Films that contain oxygen: calculated ionisation energy, electron affinity and minimum direct gap

Below are calculated values of the ionisation energy, electron affinity and minimum direct gap for 6 films that contain oxygen, obtained with vdW-DF in SIESTA 5.4.2. All structures were relaxed with r2SCAN before these calculations.

| crystal | crystal structure | film | ionisation energy (eV) | electron affinity (eV) | minimum direct gap (eV) |
|---|---|---|---|---|---|
| GeO2(001) | P4_12_12 | 10.8 Å | 8.0 | 5.7 | 2.320 |
| GeSnO4(010) | Cmmm | 6.6 Å | 7.7 | 6.3 | 1.397 |
| YAsO4(001) | I4_1/a | 5.6 Å | 7.2 | 3.3 | 3.929 |
| ScInO3(11-20) | R3c | 5.4 Å | 6.5 | 4.5 | 2.022 |
| Ta2O5(010) | Cmmm | 6.5 Å | 5.6 | 3.6 | 2.981 |
| Cu2O(311) | Pn-3m | 5.1 Å | 5.3 | 4.5 | 0.816 |

There is a general tendency for the minimum direct gap to be smaller where the electron affinity is larger. A counterexample is GeO2(001), whose electron affinity (5.7 eV) is larger than that of Cu2O(311) (4.5 eV) but whose minimum direct gap (2.320 eV) is larger than the value for Cu2O(311) (0.816 eV).